## Table of defect formation energy, maximum shift of a host atom and outward shift of the neighbours for oxygen vacancies in crystals that contain oxygen

Listed here are 15 oxygen vacancies in crystals that contain oxygen together with their defect formation energy, maximum shift of a host atom and outward shift of the neighbours, as calculated in MACE at the MACE-MPA-0 level.

| crystal | crystal structure | defect | defect formation energy (eV) | max. shift of a host atom (Å) | mean outward shift of neighbours (Å) |
|---|---|---|---|---|---|
| Ge4PbO9 | C2 | O vacancy (site 5 of 5), cell of 27 atoms | 4.0 | 0.277 | −0.27 |
| RhIrO4 | Cmmm | O vacancy (next to 1 Ir and 2 Rh), cell of 23 atoms | 3.4 | 0.036 | −0.02 |
| Ba2LaTaO6 | C2/m | O vacancy (4-fold site), cell of 29 atoms | 6.3 | 0.679 | 0.14 |
| Zn2Al3GaO8 | R-3m | O vacancy (next to 3 Al and 1 Zn), cell of 27 atoms | 6.4 | 0.466 | −0.07 |
| AlCuO2 | P6_3/mmc | O vacancy, cell of 31 atoms | 6.1 | 0.354 | −0.07 |
| LaCe2O3 | P-3m1 | O vacancy (next to 6 Ce), cell of 23 atoms | 6.9 | 0.028 | 0.03 |
| HfTiO4 | P2_1 | O vacancy (site 3 of 4), cell of 23 atoms | 4.9 | 0.371 | 0.10 |
| Nb2O5 | C2/c | O vacancy (next to 2 Nb), cell of 27 atoms | 4.2 | 0.335 | 0.30 |
| Mg2Cd3O5 | C2/m | O vacancy (next to 2 Cd and 4 Mg), cell of 29 atoms | 4.6 | 0.790 | −0.10 |
| ScTaPb2O6 | Amm2 | O vacancy (next to 2 Sc), cell of 29 atoms | 4.8 | 0.300 | 0.14 |
| SiGe3O8 | C2/m | O vacancy (site 3 of 3), cell of 35 atoms | 4.3 | 0.345 | 0.09 |
| BaTiO3 | P4mm | O vacancy (2-fold site), cell of 39 atoms | 4.5 | 0.225 | 0.21 |
| Mg2ZnO3 | P-3m1 | O vacancy (next to 6 Mg), cell of 23 atoms | 7.4 | 0.022 | 0.01 |
| Sr2HfSnO6 | C2/m | O vacancy (4-fold site), cell of 29 atoms | 5.0 | 0.588 | −0.07 |
| Sr2ZrTiO6 | I4/m | O vacancy (6-fold site), cell of 29 atoms | 5.7 | 0.120 | 0.10 |

The highest defect formation energy here belongs to the O vacancy in Mg2ZnO3 (7.4 eV), and the lowest to the O vacancy in RhIrO4 (3.4 eV). No clear trend links the defect formation energy to the outward shift of the neighbours among these crystals. Only neutral defects are considered, and the pure elements serve as the source and sink of atoms for their energies.